**Crystals of space group P4/mmm: elastic constant C12, maximum zone-centre phonon frequency without LO shift and elastic constant C33**

The following table contains calculated elastic constant C12, maximum zone-centre phonon frequency without LO shift and elastic constant C33 for 15 crystals of space group P4/mmm. The calculations used PET-OMat-S as implemented in UPET.

```
crystal     C12 (GPa)  max. phonon at Γ, no LO shift (cm⁻¹)  C33 (GPa)
MgPbBi2            47                                   135       63.1
InAuPd2           104                                   170      179.5
KLaSn2Se6          48                                   192       75.1
LaGa5Fe            24                                   233      130.1
Ti6PdPt           113                                   245      142.9
Mn3Fe2Ni5         174                                   257      201.2
Fe5Ni2Pt3          46                                   268      279.3
Fe5Co4Ni          161                                   268      185.7
Fe6CoPt            69                                   278      217.9
MnFe2CoNi8        131                                   281      239.8
Zn2AlCu3          114                                   282      133.9
Ni2IrRuSi8        129                                   405      209.0
HfTiN2            209                                   533      527.1
Ca2TaFeO6          78                                   779      266.7
RbYV2O6           115                                   780      373.1
```

Where the elastic constant C33 is higher, the maximum zone-centre phonon frequency without LO shift is mostly higher too. Although Mn3Fe2Ni5 has a higher elastic constant C33 than Zn2AlCu3 (201.2 GPa and 133.9 GPa), its maximum zone-centre phonon frequency without LO shift of 257 cm⁻¹ is lower than the 282 cm⁻¹ of Zn2AlCu3. Of the crystals listed, HfTiN2 has the highest elastic constant C33 (527.1 GPa) and MgPbBi2 the lowest (63.1 GPa).